### Mean nearest-neighbour distance and elastic constant C13 of crystals of space group P3m1

The table below lists the mean nearest-neighbour distance and elastic constant C13 of 13 crystals of space group P3m1, calculated with PBEsol in GPAW.

| crystal | mean nearest-neighbour distance (Å) | C13 (GPa) |
|---|---|---|
| GaAlSb2 | 2.652 | 26 |
| MgCdHgSe3 | 2.608 | 35 |
| SiGeSn2 | 2.564 | 34 |
| AlGa2Sb2As | 2.556 | 31 |
| AlIn2As3 | 2.540 | 35 |
| MgHg2S3 | 2.500 | 42 |
| Zn2CdTeSe2 | 2.490 | 35 |
| Zn2TeSe | 2.489 | 32 |
| ZnHgSeS | 2.455 | 43 |
| Al4As3P | 2.425 | 39 |
| ZnHgS2 | 2.378 | 49 |
| BeHgS2 | 2.200 | 50 |
| Sc2CS | 2.192 | 70 |

The mean nearest-neighbour distance ranges from 2.192 Å for Sc2CS up to 2.652 Å for GaAlSb2. Crystals with a higher elastic constant C13 mostly have a smaller mean nearest-neighbour distance. An exception is MgCdHgSe3: its elastic constant C13 is higher than that of Zn2TeSe (35 GPa against 32 GPa), yet its mean nearest-neighbour distance is larger (2.608 Å against 2.489 Å).